## On the maximum zone-centre phonon frequency without LO shift, Poisson's ratio, bulk modulus and Young's modulus of crystals of space group P3m1

Using SevenNet with SevenNet-l3i5, we computed maximum zone-centre phonon frequency without LO shift, Poisson's ratio, bulk modulus and Young's modulus for 19 crystals of space group P3m1. The values follow.

```
crystal,"max. phonon at Γ, no LO shift (cm⁻¹)",Poisson's ratio,bulk modulus (GPa),Young's modulus (GPa)
MgSnAs2,270,0.354,44.2,39
Hg3SeS2,258,0.373,46.5,36
Hg4SeS3,260,0.374,46.8,35
Mn2Cd2Te3Se,165,0.400,48.5,29
Zn4TeSe3,207,0.340,51.7,49
Si3Sn5,378,0.360,51.7,43
ZnHgS2,310,0.351,56.6,51
Mg4MnS5,383,0.356,57.0,49
Mn4SeS3,279,0.405,66.1,38
Si3Ge2Sn,427,0.288,66.6,85
Ga3AsP2,341,0.272,66.8,92
CuAuSnBi,151,0.401,75.8,45
TiAl2Mo3C2,623,0.323,159.6,170
TiGeC2,646,0.349,174.2,158
ZrHfSiN3,724,0.297,226.6,276
ZrHfCN,720,0.283,237.2,309
ZrNbCN,805,0.287,280.0,358
NbVCN,810,0.357,323.3,277
TiCr4CN4,813,0.315,340.3,379
```

Broadly, a crystal with a higher Young's modulus also has a higher maximum zone-centre phonon frequency without LO shift. An exception: Zn4TeSe3 has the higher Young's modulus (49 GPa against 38 GPa for Mn4SeS3) but a lower maximum zone-centre phonon frequency without LO shift (207 cm⁻¹ against 279 cm⁻¹). The maximum zone-centre phonon frequency without LO shift spans from 151 cm⁻¹ for CuAuSnBi to 813 cm⁻¹ for TiCr4CN4.

Whether every one of these crystals can be made is not shown by such calculations. Some exist only on paper.